Calculated values of density and mean nearest-neighbour distance are reported here for 15 crystals that contain tin. They were obtained with SIESTA at the PBE level. The mean atomic mass is fixed by the chemical formula and is therefore not a result of the calculations.

| crystal | mean atomic mass (u) | density (g/cm³) | mean nearest-neighbour distance (Å) |
|---|---|---|---|
| NiAuSn2 (P-3m1) | 123.27 | 10.025 | 2.673 |
| CuAg5Sn2 (Pmm2) | 105.04 | 9.373 | 2.910 |
| Cu2SnBi (P-6m2) | 113.70 | 9.036 | 2.651 |
| BaZr2SnO6 (P4/mmm) | 53.45 | 5.964 | 2.277 |
| HfSnO4 (R-3m) | 60.20 | 8.781 | 2.208 |
| NaLaSn2O6 (I-42m) | 49.53 | 6.082 | 2.180 |
| InCu2AuSn2 (I4mm) | 112.72 | 9.231 | 2.757 |
| TiSnPb2O6 (I4/m) | 67.70 | 8.423 | 2.130 |
| In3Sn2 (C2/m) | 116.38 | 6.819 | 3.324 |
| AuPdSn (I4/mmm) | 140.70 | 11.880 | 2.809 |
| V12AlSn3 (Pmmm) | 62.15 | 6.835 | 2.485 |
| Nb3Sn (Pm-3n) | 99.36 | 8.715 | 2.744 |
| BaSnS2 (R-3m) | 80.04 | 4.483 | 3.065 |
| InNiAuSn (P3m1) | 122.30 | 9.971 | 2.659 |
| Co3Ni3Sn4TeS3 (Cm) | 75.11 | 7.378 | 2.354 |

In3Sn2 shows the largest mean nearest-neighbour distance of all entries, 3.324 Å. At the other end of the range lies TiSnPb2O6, with 2.130 Å. There is a broad tendency for the mean atomic mass to increase with the mean nearest-neighbour distance: entries with a larger mean nearest-neighbour distance mostly show a higher mean atomic mass. A comparison of BaSnS2 and InNiAuSn runs against this tendency. BaSnS2 has the larger mean nearest-neighbour distance of the two (3.065 Å against 2.659 Å), while its mean atomic mass (80.04 u) is lower than that of InNiAuSn (122.30 u).